Here we list Poisson's ratio, volume per atom and shear modulus for 8 crystals of space group Imm2 that contain selenium. The calculations used MACE-MPA-0 and were run in MACE. The mean atomic mass is not a calculated result. It follows from the formula.

| crystal | Poisson's ratio | mean atomic mass (u) | volume per atom (Å³) | shear modulus (GPa) |
|---|---|---|---|---|
| Mg7Se6S | 0.3344 | 48.29 | 26.57 | 19 |
| Mn2CdSe2S | 0.3709 | 68.71 | 26.38 | 12 |
| Mg2Zn2CdSe5 | 0.3248 | 68.66 | 26.31 | 19 |
| MgZn2Se3 | 0.3155 | 65.33 | 24.86 | 22 |
| Hf2SeS3 | 0.2326 | 88.69 | 24.10 | 24 |
| HfPtSe2S2 | 0.3279 | 99.27 | 22.94 | 15 |
| Ge2SeS3 | 0.2868 | 53.40 | 20.68 | 29 |
| Zn7SeS6 | 0.3069 | 52.07 | 20.68 | 30 |

Crystals with a higher Poisson's ratio mostly have a lower shear modulus. There are exceptions. Compare Zn7SeS6 and Hf2SeS3. Zn7SeS6 has the higher Poisson's ratio, 0.3069 against 0.2326. But its shear modulus is higher, 30 GPa against 24 GPa. The Poisson's ratio is highest for Mn2CdSe2S and lowest for Hf2SeS3. The values are 0.3709 and 0.2326.